Shear modulus and Poisson's ratio in crystals that contain aluminium

The table holds calculated shear modulus and Poisson's ratio. It covers 12 crystals that contain aluminium. The calculations used PET-MAD-S 1.6 in UPET 0.3.1. The mass column needs no calculation. The formula fixes it.

\begin{tabular}{lrrrr}
\hline
crystal & structure & shear modulus (GPa) & Poisson's ratio & mean atomic mass (u) \\
\hline
TiTaAlRh & P4mm & 59 & 0.34 & 90 \\
Al2GaInSe6 & R3 & 29 & 0.33 & 71 \\
AlGaIn4N6 & P3m1 & 68 & 0.31 & 53 \\
ScAlGa2N4 & Pm & 85 & 0.29 & 33 \\
AlGaIn4As6 & P3m1 & 30 & 0.29 & 84 \\
AlGaIn2P4 & Pm & 39 & 0.27 & 56 \\
Al2AsP & P3m1 & 44 & 0.25 & 40 \\
Al5GaP6 & P31m & 48 & 0.25 & 33 \\
Al2GaAs3 & I-4m2 & 40 & 0.25 & 58 \\
Al3Ga4N7 & R3m & 119 & 0.24 & 33 \\
YSc3Al2N6 & Pm & 96 & 0.22 & 30 \\
AlN & NiAs type & 189 & 0.20 & 20 \\
\hline
\end{tabular}

The highest Poisson's ratio belongs to TiTaAlRh, at 0.34. The lowest Poisson's ratio belongs to AlN, at 0.20. The Poisson's ratio and the mean atomic mass tend to rise together. A higher Poisson's ratio usually comes with a higher mean atomic mass.

An exception: ScAlGa2N4 has a higher Poisson's ratio than Al2GaAs3 (0.29 against 0.25). Its mean atomic mass is lower all the same (33 u against 58 u). Split the table. The 4 crystals that contain indium average 0.30 in Poisson's ratio. The others average 0.26.